**On the volume per atom, lattice parameter c, lattice parameter b and band gap of crystals of space group Pmm2 that contain nitrogen**

For 7 crystals of space group Pmm2 that contain nitrogen I calculated the volume per atom, lattice parameter c, lattice parameter b and band gap with rev-vdW-DF2, using Quantum ESPRESSO, and the following table sets out the results.

| crystal | volume per atom (Å³) | c (Å) | b (Å) | band gap (eV) |
|---|---|---|---|---|
| GaBN2 | 11.4 | 5.0815 | 6.4174 | 2.2 |
| B2PN | 12.5 | 5.0523 | 7.0072 | 1.3 |
| AlB3As2N2 | 13.7 | 5.5007 | 6.3019 | 0.3 |
| GaB3As2N2 | 14.0 | 5.5140 | 6.3851 | 0.3 |
| InB3As2N2 | 14.6 | 5.8032 | 6.1229 | 0.0 |
| In2B2PN3 | 15.4 | 5.5922 | 6.3724 | 0.0 |
| B5Sb3N8 | 13.4 | 6.6335 | 5.8650 | 0.0 |

As a rough rule, the larger the lattice parameter c, the smaller the lattice parameter b, with some exceptions. I would point to GaB3As2N2 and AlB3As2N2 as a case that goes against this. Although GaB3As2N2 has the larger lattice parameter c (5.5140 Å, compared with 5.5007 Å), its lattice parameter b (6.3851 Å) is larger than that of AlB3As2N2 (6.3019 Å).